Calculated values of band gaps for crystals of space group R-3m

Calculations with revPBE+D3(BJ) in CP2K supply the band gaps of 8 crystals of space group R-3m, and the table collects the results. It should be kept in mind that the geometries come from a prior relaxation with PBE. The mean atomic mass requires no calculation of the crystal at all, since it follows from the formula.

| crystal | mean atomic mass (u) | band gap (eV) |
|---|---|---|
| In2SbN | 91.4 | 0.000 |
| Na4BiSb3Se8 | 81.1 | 0.988 |
| Na4Bi3SbSe8 | 92.0 | 1.169 |
| In2SbP | 95.6 | 0.000 |
| Al4C3 | 20.6 | 1.542 |
| CaMgO2 | 24.1 | 4.309 |
| Mg6ZnO7 | 23.1 | 3.328 |
| In2SbAs | 106.6 | 0.000 |

If we separate out the 5 crystals that contain antimony, their mean band gap is 0.431 eV, while the others average 3.060 eV. The table suggests that the mean atomic mass runs against the band gap, so that a larger band gap generally goes along with a lower mean atomic mass. A counterexample is provided by CaMgO2, whose band gap of 4.309 eV is larger than the 1.542 eV of Al4C3, while its mean atomic mass (24.1 u) is nevertheless higher than the 20.6 u of Al4C3.

Calculations with revPBE+D3(BJ) usually underestimate band gaps, so the values here are likely smaller than measured ones.